Below are calculated bulk modulus, elastic constant C33, elastic constant C11 and density for 11 crystals that contain aluminium. Method: SevenNet-0, program: SevenNet 0.13.0.

| crystal | bulk modulus (GPa) | C33 (GPa) | C11 (GPa) | density (g/cm³) |
|---|---|---|---|---|
| AlGa3O6 (R3) | 206.04 | 333.1 | 355 | 5.67 |
| Al5Co4Ni (P4/m) | 181.99 | 234.3 | 273 | 6.09 |
| TiAlCoIr (P4mm) | 212.62 | 247.0 | 251 | 10.08 |
| TiAl2CoNi2 (P3m1) | 174.64 | 273.5 | 250 | 6.29 |
| TiAl2Co2Ni (P-4m2) | 122.78 | 150.3 | 164 | 5.09 |
| Al4Ni3Ag (R-3m) | 132.50 | 308.8 | 158 | 5.86 |
| Al6AsP5 (P-4m2) | 84.55 | 115.5 | 133 | 2.55 |
| GaAlAs2 (R3m) | 62.99 | 111.4 | 108 | 4.33 |
| AlGa5As5P (P3m1) | 62.59 | 117.4 | 101 | 4.65 |
| AlGaSbAs (R3m) | 49.10 | 87.4 | 75 | 4.51 |
| Al2GaBSb4 (P3m1) | 47.19 | 100.8 | 61 | 4.82 |

Crystals with a higher density mostly have a higher bulk modulus as well, though not in every case. Al2GaBSb4 and Al6AsP5 go against this. Al2GaBSb4 has the higher density of the two (4.82 g/cm³ against 2.55 g/cm³), yet its bulk modulus is lower: 47.19 GPa against 84.55 GPa. The density runs from 2.55 g/cm³ for Al6AsP5 up to 10.08 g/cm³ for TiAlCoIr. These results don't show whether each crystal can be made. Some have only been described on paper.